The table lists 13 silicon-doped crystals. For each one it gives the density of states near the Fermi level, distance to the site's neighbours, substitution energy and change in volume per atom. All values were calculated with HSE06 in the unnamed code.

```json
[
  {"crystal": "NbAlRu2", "crystal structure": "Heusler", "defect": "Si-doped, cell of 32 atoms", "DOS within 0.4 eV of the Fermi level (states/eV per atom)": 0.2, "mean distance to neighbours (Å)": 2.624, "substitution energy (eV)": 0.7, "change in volume (%)": -0.63},
  {"crystal": "TiN", "crystal structure": "rock salt", "defect": "Si-doped, cell of 54 atoms", "DOS within 0.4 eV of the Fermi level (states/eV per atom)": 0.3, "mean distance to neighbours (Å)": 1.940, "substitution energy (eV)": 3.7, "change in volume (%)": -0.61},
  {"crystal": "AlCuPt2", "crystal structure": "P4/mmm", "defect": "Si-doped, cell of 32 atoms", "DOS within 0.4 eV of the Fermi level (states/eV per atom)": 0.2, "mean distance to neighbours (Å)": 2.681, "substitution energy (eV)": 1.2, "change in volume (%)": -0.24},
  {"crystal": "Al5Mo", "crystal structure": "R-3c", "defect": "Si-doped, cell of 48 atoms", "DOS within 0.4 eV of the Fermi level (states/eV per atom)": 0.2, "mean distance to neighbours (Å)": 2.761, "substitution energy (eV)": 0.8, "change in volume (%)": -0.42},
  {"crystal": "InAs", "crystal structure": "rock salt", "defect": "Si-doped, cell of 32 atoms", "DOS within 0.4 eV of the Fermi level (states/eV per atom)": 0.5, "mean distance to neighbours (Å)": 2.854, "substitution energy (eV)": 1.3, "change in volume (%)": 0.02},
  {"crystal": "Zr5Ge3", "crystal structure": "P6_3/mcm", "defect": "Si-doped, cell of 32 atoms", "DOS within 0.4 eV of the Fermi level (states/eV per atom)": 0.4, "mean distance to neighbours (Å)": 2.934, "substitution energy (eV)": 0.0, "change in volume (%)": -0.25},
  {"crystal": "Ta2GaC", "crystal structure": "P6_3/mmc", "defect": "Si-doped, cell of 32 atoms", "DOS within 0.4 eV of the Fermi level (states/eV per atom)": 0.3, "mean distance to neighbours (Å)": 2.338, "substitution energy (eV)": 4.2, "change in volume (%)": 3.12},
  {"crystal": "Cu2GeS3", "crystal structure": "Imm2", "defect": "Si-doped, cell of 30 atoms", "DOS within 0.4 eV of the Fermi level (states/eV per atom)": 0.0, "mean distance to neighbours (Å)": 2.169, "substitution energy (eV)": -0.8, "change in volume (%)": -0.88},
  {"crystal": "MgGa3Ni4", "crystal structure": "R-3m", "defect": "Si-doped, cell of 32 atoms", "DOS within 0.4 eV of the Fermi level (states/eV per atom)": 0.3, "mean distance to neighbours (Å)": 2.368, "substitution energy (eV)": -0.2, "change in volume (%)": -0.39},
  {"crystal": "AlPt3", "crystal structure": "I4/mcm", "defect": "Si-doped, cell of 32 atoms", "DOS within 0.4 eV of the Fermi level (states/eV per atom)": 0.4, "mean distance to neighbours (Å)": 2.738, "substitution energy (eV)": 0.9, "change in volume (%)": 0.00},
  {"crystal": "AlCo", "crystal structure": "CsCl type", "defect": "Si-doped, cell of 32 atoms", "DOS within 0.4 eV of the Fermi level (states/eV per atom)": 0.3, "mean distance to neighbours (Å)": 2.382, "substitution energy (eV)": 0.5, "change in volume (%)": -0.68},
  {"crystal": "Al3Cu2", "crystal structure": "P-3m1", "defect": "Si-doped, cell of 30 atoms", "DOS within 0.4 eV of the Fermi level (states/eV per atom)": 0.2, "mean distance to neighbours (Å)": 2.481, "substitution energy (eV)": 1.1, "change in volume (%)": -0.02},
  {"crystal": "Sc2C", "crystal structure": "CdI2 type", "defect": "Si-doped, cell of 27 atoms", "DOS within 0.4 eV of the Fermi level (states/eV per atom)": 0.6, "mean distance to neighbours (Å)": 2.537, "substitution energy (eV)": 1.9, "change in volume (%)": 4.34}
]
```

The change in volume per atom and the substitution energy tend to rise together. Where the change in volume per atom is larger, the substitution energy is usually higher too. Not every crystal fits. Si-doped AlPt3 has a larger change in volume per atom than Si-doped TiN, 0.00 % against -0.61 %. Yet its substitution energy is lower, 0.9 eV against 3.7 eV.

A further case involves Si-doped MgGa3Ni4 and Si-doped NbAlRu2. With a change in volume per atom of -0.39 %, Si-doped MgGa3Ni4 is ahead of Si-doped NbAlRu2, which has -0.63 %. But the substitution energy of Si-doped MgGa3Ni4 comes to -0.2 eV, and that of Si-doped NbAlRu2 to 0.7 eV. So the substitution energy of Si-doped MgGa3Ni4 is lower. Si-doped Sc2C has the largest change in volume per atom in the table, at 4.34 %. Si-doped Cu2GeS3 has the smallest, at -0.88 %. These are neutral defects. The energies count atoms as coming from, or going to, the pure elements.